I calculated the mean nearest-neighbour distance and density of 15 crystals of space group P2_1/m with PBEsol in VASP, and the results are in the table below. I added the mean atomic mass for comparison. It comes from the formula, not from the calculations.

| crystal | mean atomic mass (u) | mean nearest-neighbour distance (Å) | density (g/cm³) |
|---|---|---|---|
| MnFeB2 | 33.10 | 1.961 | 6.936 |
| PtIrSi2 | 110.87 | 2.408 | 12.687 |
| Hf2GeN4 | 69.38 | 1.941 | 7.960 |
| HfTi3Si4 | 54.30 | 2.492 | 5.974 |
| Ni3Pd | 70.62 | 2.454 | 10.172 |
| Ta3VC4 | 80.23 | 2.160 | 12.713 |
| LaYO3 | 55.16 | 2.273 | 6.290 |
| GeSn2O3 | 59.67 | 2.088 | 6.120 |
| ZrHf2C3 | 80.71 | 2.307 | 10.821 |
| TiNi | 53.28 | 2.509 | 6.679 |
| Na2SnPCO7 | 26.64 | 1.638 | 3.208 |
| SiSn2N4 | 45.93 | 1.861 | 5.297 |
| ZnSnO2 | 54.02 | 2.043 | 6.037 |
| RuMo3 | 97.23 | 2.642 | 10.743 |
| Y2O3 | 45.16 | 2.241 | 5.584 |

Crystals with a higher mean atomic mass mostly have a higher density as well. Compare HfTi3Si4 and MnFeB2: the mean atomic mass is higher for HfTi3Si4 (54.30 u, against 33.10 u), but the density is lower (5.974 g/cm³, against 6.936 g/cm³).

The volume per atom explains why HfTi3Si4 comes out less dense than MnFeB2 despite its heavier atoms. Each atom in HfTi3Si4 has 15.1 Å³, while in MnFeB2 it has 7.9 Å³. Taking the 4 crystals that contain tin on their own, their density averages 5.165 g/cm³, against 8.778 g/cm³ for the rest. The lowest density belongs to Na2SnPCO7, at 3.208 g/cm³. The highest belongs to Ta3VC4, at 12.713 g/cm³.